**Comparison of transverse speed of sound, effective hole mass and shear modulus across crystals of two elements**

Below are the transverse speed of sound, effective hole mass and shear modulus of 7 crystals of two elements. Every value was computed with rev-vdW-DF2 using CP2K 2026.2.

```
crystal	transverse speed of sound (km/s)	hole mass (mₑ)	shear modulus (GPa)
CaO (rock salt)	4.9	0.833	79.07
GaN (zinc blende)	4.1	0.309	100.87
SiGe (zinc blende)	3.8	0.133	55.17
SiSn (zinc blende)	2.9	0.066	36.65
BaSe3 (P4/mbm)	2.2	0.575	26.96
B2Te5 (I4/m)	2.1	0.300	25.50
PbTe (rock salt)	1.8	0.102	24.73
```

A higher transverse speed of sound tends to go with a higher shear modulus, although not in every case. One exception is CaO against GaN: CaO has the higher transverse speed of sound (4.9 km/s against 4.1 km/s), yet its shear modulus is lower, at 79.07 GPa compared with 100.87 GPa. The shear modulus ranges from 24.73 GPa for PbTe up to 100.87 GPa for GaN.